### Band gaps of crystals of space group R3m

We take 12 crystals of space group R3m and compare their band gaps, calculated with PBE0@PBE using GPAW. The crystal structures were relaxed beforehand with PBE, a different method from the one used here. The formula alone gives the mean atomic mass. It does not depend on the calculations.

```
crystal      mean atomic mass (u)  band gap (eV)
MgSnSeS                      63.5            1.6
SnPbO2                       89.5            2.4
Sn4SeS7                      64.9            2.5
CdZnS2                       60.5            3.0
CaMgTeSe                     67.7            3.3
BaSnO2                       72.0            3.3
InGaZnO4                     44.8            3.7
Ge2SiN4                      32.8            3.8
AlBiO3                       56.8            4.7
KTaO3                        53.6            4.7
Li2ZrAlBO6                   21.7            5.5
Al4BiAs3O12                  36.7            5.8
```

Al4BiAs3O12 has the largest band gap in the table, 5.8 eV, while MgSnSeS has the smallest, 1.6 eV. Crystals with a larger band gap tend to have a lower mean atomic mass, though not in every case. Compare BaSnO2 and MgSnSeS. The band gap of BaSnO2 is larger (3.3 eV against 1.6 eV), but its mean atomic mass is higher (72.0 u against 63.5 u). Averaged over the 3 crystals that contain aluminium, the band gap is 5.3 eV, against 3.1 eV for the rest.